For 7 crystals that contain zinc, we calculated the Fermi velocity, formation energy and volume per atom with PBE, using VASP, and collect the results here. Mean atomic masses come from the chemical formulas, not from the calculations.

\begin{tabular}{lrrrrr}
\hline
crystal & structure & mean Fermi velocity (×10⁵ m/s) & formation energy (eV/atom) & volume per atom (Å³) & mean atomic mass (u) \\
\hline
MnZn3 & R-3m & 4.1 & 0.0927 & 14.4 & 62.8 \\
TiZn2Pt & Heusler & 2.1 & -0.4574 & 14.7 & 93.4 \\
NbZn3 & Cu3Au type & 5.3 & -0.1545 & 15.3 & 72.3 \\
ZnSnS2 & P4/mmm & 6.9 & 0.0033 & 19.1 & 62.1 \\
ZnNiSn2 & P-3m1 & 8.4 & -0.1447 & 19.8 & 90.4 \\
ZnSiAs2 & R3m & 4.0 & -0.0957 & 22.6 & 60.8 \\
Ca2ZnSn & Amm2 & 4.3 & -0.4571 & 28.7 & 66.1 \\
\hline
\end{tabular}

As the formation energy rises, the mean atomic mass mostly drops, though not in every case. MnZn3 runs against this trend: its formation energy is higher than that of ZnSiAs2 (0.0927 eV/atom against -0.0957 eV/atom), yet its mean atomic mass, at 62.8 u, is higher than the 60.8 u of ZnSiAs2. Compare TiZn2Pt and Ca2ZnSn. Their formation energies are close, -0.4574 eV/atom and -0.4571 eV/atom, yet their mean atomic masses are 93.4 u and 66.1 u.